Elastic constant C12, elastic constant C33 and Young's modulus of crystals that contain aluminium

We calculate the elastic constant C12, elastic constant C33 and Young's modulus of 15 crystals that contain aluminium with SevenNet-l3i5, using SevenNet 0.13.0, and collect the results in the table below.

| crystal | structure | C12 (GPa) | C33 (GPa) | Young's modulus (GPa) |
|---|---|---|---|---|
| AlGa3Sb3P | P3m1 | 29.6 | 86 | 53.25 |
| GaAlSb2 | P4/mmm | 61.5 | 117 | 55.55 |
| Al2In4As3N3 | P3m1 | 65.8 | 151 | 47.85 |
| VAlSi2S2 | P4mm | 73.2 | 144 | 98.09 |
| ScAlN2 | P4/mmm | 85.5 | 343 | 344.88 |
| LaAlPbO4 | I4mm | 94.1 | 176 | 126.43 |
| Al7Co4Ag3 | P3m1 | 100.0 | 210 | 92.41 |
| NbAl10W | P312 | 109.9 | 178 | 99.24 |
| Al5Co2Cu3 | P4/mmm | 122.9 | 141 | 100.40 |
| ScAl3O6 | R-3 | 127.2 | 303 | 265.16 |
| AlNi2Cu | P4/mmm | 138.7 | 189 | 153.98 |
| LaYAl2O6 | P4/mmm | 143.2 | 321 | 289.23 |
| Al2Co3Cu3 | R-3m | 145.6 | 317 | 111.58 |
| Al4CoCu2Rh | P4/mmm | 157.7 | 222 | 77.51 |
| AlCo6Mo | P-6m2 | 205.4 | 373 | 175.62 |

For Young's modulus, the values run between 47.85 GPa for Al2In4As3N3 and 344.88 GPa for ScAlN2. The table shows a tendency for Young's modulus and elastic constant C33 to rise together.

Compare LaAlPbO4 with Al4CoCu2Rh: LaAlPbO4 has the higher Young's modulus, 126.43 GPa against 77.51 GPa, while its elastic constant C33 of 176 GPa is lower than the 222 GPa of Al4CoCu2Rh. A mean Young's modulus of 226.94 GPa holds for the 3 crystals that contain oxygen, against 117.53 GPa for the remaining ones.